## Table of maximum atomic spin moments for crystals of three elements

The table below gives the maximum atomic spin moments of 10 crystals of three elements, which I calculated with SCAN in VASP. Before these calculations, I relaxed all structures with PBEsol. Unlike the other columns, the mean atomic mass is fixed by the formula.

| crystal | structure | mean atomic mass (u) | max. spin moment of an atom (μB) |
|---|---|---|---|
| Ti3NbO8 | P-4m2 | 30 | 0.42 |
| VPbO3 | P4mm | 61 | 0.99 |
| Co3Ni3N2 | P321 | 48 | 1.25 |
| FeCoB2 | Pmc2_1 | 34 | 1.52 |
| NbVO4 | P2_1/m | 35 | 1.62 |
| HfVSe4 | Pc | 91 | 1.63 |
| Fe4TeSe3 | Pmm2 | 73 | 2.50 |
| Fe2CoNi | P2/m | 57 | 2.76 |
| Cr2CdSe4 | spinel | 76 | 3.06 |
| FeNiPt2 | P2/m | 126 | 3.24 |

The maximum atomic spin moment is largest for FeNiPt2 and smallest for Ti3NbO8. As a rule, a higher mean atomic mass goes with a larger maximum atomic spin moment in this table, with some exceptions. VPbO3 and NbVO4 go against this: VPbO3 has the higher mean atomic mass of the two (61 u against 35 u), yet its maximum atomic spin moment is smaller (0.99 μB against 1.62 μB). Averaged over the 3 crystals that contain oxygen, the maximum atomic spin moment is 1.01 μB. For the rest it is 2.28 μB.